Table of defect formation energy and density of states near the Fermi level for boron interstitials in crystals that contain nitrogen

Below are the defect formation energy and density of states near the Fermi level of 12 boron interstitials in crystals that contain nitrogen. The calculations used PBE as implemented in Quantum ESPRESSO 7.5.

| crystal | crystal structure | defect | defect formation energy (eV) | DOS within 0.4 eV of the Fermi level (states/eV per atom) |
|---|---|---|---|---|
| Hf5CN4 | R-3m | B interstitial, cell of 31 atoms | 3.95 | 0.243 |
| Hf4Al2CN | P-3m1 | B interstitial, cell of 33 atoms | 0.49 | 0.352 |
| Nb8CN7 | P-3m1 | B interstitial, cell of 33 atoms | 5.25 | 0.269 |
| MoN | P6_3mc | B interstitial, cell of 33 atoms | 3.70 | 0.420 |
| Ta2NbN3 | Pmc2_1 | B interstitial, cell of 25 atoms | 4.42 | 0.243 |
| VWN2 | P6_3/mmc | B interstitial, cell of 33 atoms | 3.84 | 0.320 |
| HfTi2N3 | P-3m1 | B interstitial, cell of 25 atoms | 4.95 | 0.382 |
| WN | wurtzite | B interstitial, cell of 37 atoms | 0.29 | 0.567 |
| HfWN2 | P-6m2 | B interstitial, cell of 33 atoms | 1.04 | 0.410 |
| W3MoN4 | P3m1 | B interstitial, cell of 33 atoms | 0.59 | 0.580 |
| ZrNbN2 | P-6m2 | B interstitial, cell of 37 atoms | 3.52 | 0.329 |
| NbN | WC type | B interstitial, cell of 37 atoms | 4.28 | 0.202 |

The B interstitial in W3MoN4 has the highest density of states near the Fermi level in the table, 0.580 states/eV per atom, and the B interstitial in NbN has the lowest density of states near the Fermi level, 0.202 states/eV per atom. Compared pair by pair, the crystal whose defect formation energy is higher usually has the lower density of states near the Fermi level.

The B interstitial in Nb8CN7 and the B interstitial in NbN run counter to this tendency. The defect formation energy of the B interstitial in Nb8CN7 (5.25 eV) exceeds that of the B interstitial in NbN (4.28 eV), whereas the density of states near the Fermi level of the B interstitial in Nb8CN7 (0.269 states/eV per atom) is higher than that of the B interstitial in NbN (0.202 states/eV per atom). The mean density of states near the Fermi level is 0.469 states/eV per atom among the 4 crystals that contain tungsten and 0.305 states/eV per atom among the rest.